**Computed change in volume per atom and maximum atomic spin moment for palladium-doped crystals**

For 14 palladium-doped crystals, the change in volume per atom and maximum atomic spin moment were calculated with r2SCAN+rVV10 using the unnamed plane-wave code, and the results are collected in the table below.

```
crystal  crystal structure                      defect  change in volume (%)  max. spin moment of an atom (μB)
LaAlO3                R-3c  Pd-doped, cell of 40 atoms                   2.8                              0.65
LiNbO3                 R3c  Pd-doped, cell of 70 atoms                   1.3                              0.76
ZnO               wurtzite  Pd-doped, cell of 36 atoms                   1.3                              1.15
Fe                     bcc  Pd-doped, cell of 32 atoms                   1.1                              2.87
FeNi3           Cu3Au type  Pd-doped, cell of 32 atoms                   1.1                              3.21
CuPN2                I-42d  Pd-doped, cell of 64 atoms                   0.8                              0.57
AlCuO2            P6_3/mmc  Pd-doped, cell of 32 atoms                   0.7                              0.35
ZnSe              wurtzite  Pd-doped, cell of 36 atoms                   0.3                              0.83
VPt3                I4/mmm  Pd-doped, cell of 32 atoms                  -0.1                              1.31
CaF2              fluorite  Pd-doped, cell of 24 atoms                  -0.2                              1.55
Ta2O5                 Cmmm  Pd-doped, cell of 28 atoms                  -0.7                              0.28
InSe                   R3m  Pd-doped, cell of 28 atoms                  -1.1                              0.37
CdS            zinc blende  Pd-doped, cell of 32 atoms                  -1.1                              0.91
HgS            zinc blende  Pd-doped, cell of 32 atoms                  -1.5                              0.81
```

Within this table, the change in volume per atom and the maximum atomic spin moment show no clear relation to each other. Among these crystals, the change in volume per atom is largest for Pd-doped LaAlO3 (2.8 %) and smallest for Pd-doped HgS (-1.5 %). The 5 crystals that contain oxygen have a mean change in volume per atom of 1.1 %, against -0.1 % for the remaining crystals.